## Crystals that contain tin: volume per atom and transverse speed of sound

For 12 crystals that contain tin, the volume per atom and transverse speed of sound were calculated with r2SCAN in VASP, and the results are collected below.

\begin{tabular}{lrrr}
\hline
crystal & structure & volume per atom (Å³) & transverse speed of sound (km/s) \\
\hline
SiGeSn2O8 & Pmmm & 10.4 & 4.362 \\
Si5Sn2Pb & P-42m & 25.7 & 3.045 \\
MgSnAs2 & I-42d & 27.6 & 2.394 \\
CaSn3 & Cu3Au type & 26.7 & 1.947 \\
Ti2SnPbO6 & I4mm & 13.3 & 2.598 \\
Ti6AlSnC2 & Fm-3m & 14.8 & 3.808 \\
Si5Sn3 & Amm2 & 25.1 & 3.243 \\
Sn3PbSe3S & P4/mmm & 27.1 & 2.194 \\
ZrNiSn & half-Heusler & 19.1 & 3.216 \\
Si2GeSnO8 & Immm & 9.2 & 5.233 \\
SnC & zinc blende & 16.1 & 3.722 \\
SnTe & NiAs type & 33.0 & 1.826 \\
\hline
\end{tabular}

Of the crystals in the table, Si2GeSnO8 has the highest transverse speed of sound, at 5.233 km/s, while SnTe has the lowest, at 1.826 km/s. Crystals with a larger volume per atom tend to have a lower transverse speed of sound. Not every pair fits, however. Compared with Ti2SnPbO6, Si5Sn3 has the larger volume per atom, 25.1 Å³ against 13.3 Å³, and still its transverse speed of sound of 3.243 km/s is higher than the 2.598 km/s of Ti2SnPbO6. If we separate the 4 crystals that contain silicon from the rest, their mean transverse speed of sound is 3.971 km/s, compared with 2.713 km/s for the rest.